# Films that contain titanium: calculated mean nearest-neighbour distance and surface energy

The table that follows reports the mean nearest-neighbour distance and surface energy of 19 films that contain titanium, each calculated with PBE in Quantum ESPRESSO.

| crystal | crystal structure | film | mean nearest-neighbour distance (Å) | surface energy (J/m²) |
|---|---|---|---|---|
| Ba2TiO4(001) | I4/mmm | 20.2 Å | 2.221 | 0.34 |
| TiCrSe2(10-10) | P-3m1 | 6.4 Å | 2.546 | 0.43 |
| TiFe2O5(001) | Cmcm | 15.2 Å | 1.905 | 0.68 |
| TiSiO4(100) | Cmmm | 9.4 Å | 1.790 | 0.69 |
| Ti2O3(100) | Pnma | 7.9 Å | 1.993 | 0.70 |
| Ti3NbN4(100) | I4/mmm | 8.6 Å | 2.082 | 1.26 |
| MgTiCu2(110) | P4/mmm | 8.8 Å | 2.571 | 1.35 |
| TiGa3(100) | I4/mmm | 7.6 Å | 2.709 | 1.42 |
| TiTaNbC3(110) | I4mm | 8.9 Å | 2.120 | 1.46 |
| TiGe2(001) | Fddd | 6.6 Å | 2.651 | 1.53 |
| TiAl4Mo(100) | P2/m | 12.2 Å | 2.671 | 1.62 |
| TiSiGe(110) | F222 | 4.3 Å | 2.517 | 1.65 |
| TiCu(110) | P4/nmm | 6.6 Å | 2.558 | 1.84 |
| TiNi3(0001) | P6_3/mmc | 10.4 Å | 2.483 | 2.12 |
| Ti2O(11-20) | CdI2 type | 7.4 Å | 2.034 | 2.14 |
| ZrTiSi2(010) | Pmc2_1 | 15.5 Å | 2.532 | 2.27 |
| TiMo(100) | Cmmm | 4.8 Å | 2.583 | 2.43 |
| Hf2TiN3(001) | Immm | 4.7 Å | 2.165 | 2.87 |
| TiC(110) | rock salt | 7.7 Å | 2.112 | 3.61 |

The mean nearest-neighbour distance ranges from 1.790 Å for TiSiO4(100) up to 2.709 Å for TiGa3(100). The data give no clear sign that the surface energy depends on the mean nearest-neighbour distance in this set. With an almost equal mean nearest-neighbour distance, 2.546 Å for TiCrSe2(10-10) and 2.532 Å for ZrTiSi2(010), the two crystals still differ clearly in their surface energy: 0.43 J/m² against 2.27 J/m².